Calculated minimum direct gap and surface energy for films that contain oxygen

The table below lists the minimum direct gap and surface energy of 10 films that contain oxygen, calculated with PBEsol in VASP 6.6.1.

```
crystal           crystal structure    film  minimum direct gap (eV)  surface energy (J/m²)
ZnWO4(010)                     P2/c  11.4 Å                     3.11                  0.406
SiO2(100)                  P4_32_12   5.0 Å                     5.74                  0.687
AlBiO3(11-20)                   R-3   5.0 Å                     2.77                  0.799
Y2O3(0001)                    P-3m1  11.8 Å                     4.27                  0.865
Mg2SnO4(010)                   Pbam  14.7 Å                     3.05                  1.072
GeSnO4(010)                  P2_1/c   7.0 Å                     1.84                  1.134
MgPbO3(11-20)                   R3c  10.8 Å                     0.88                  1.220
TiO2(110)                  I4_1/amd   9.3 Å                     2.25                  1.290
Li2TaSbO6(11-20)                R-3  10.3 Å                     2.32                  1.422
AlAgO2(11-20)                  R-3m   4.3 Å                     1.50                  1.477
```

The minimum direct gap ranges from 0.88 eV for MgPbO3(11-20) to 5.74 eV for SiO2(100). Crystals with a larger minimum direct gap tend to have a lower surface energy, though the trend is not strict. Not every pair follows it, however. For Li2TaSbO6(11-20) the minimum direct gap is 2.32 eV and for GeSnO4(010) it is 1.84 eV, so Li2TaSbO6(11-20) has the larger minimum direct gap, but its surface energy of 1.422 J/m² is higher than the 1.134 J/m² found for GeSnO4(010).